# Densities of states near the Fermi level of crystals that contain nickel

For 10 crystals that contain nickel, the densities of states near the Fermi level were calculated with PBEsol using FLEUR and are given below. No calculation is involved in the mean atomic mass, which is given by the formula of each crystal.

```
crystal            mean atomic mass (u)  DOS within 0.2 eV of the Fermi level (states/eV per atom)
Fe2Ni3Au3 (Pmmm)                 109.83                                                      1.230
NiSiGe (P6_3/mmc)                 53.14                                                      0.780
MnNi2Sn (Heusler)                 72.76                                                      0.659
AlNi2Cu2 (R-3m)                   54.29                                                      0.647
Ni4AgPdSn2 (R3m)                  85.81                                                      0.625
AlNiW4 (R-3m)                    136.84                                                      0.512
TaNi6SiGe (P-6)                   70.42                                                      0.473
NiSi (NiAs type)                  43.39                                                      0.419
CoNiSiGe (Pm)                     54.59                                                      0.355
Ni2IrRuSi4 (Pm)                   65.38                                                      0.350
```

Within this set, the mean atomic mass gives no clear indication of the density of states near the Fermi level. The density of states near the Fermi level ranges from 0.350 states/eV per atom for Ni2IrRuSi4 to 1.230 states/eV per atom for Fe2Ni3Au3. A mean density of states near the Fermi level of 0.475 states/eV per atom is found for the 5 crystals that contain silicon. The others average 0.735 states/eV per atom.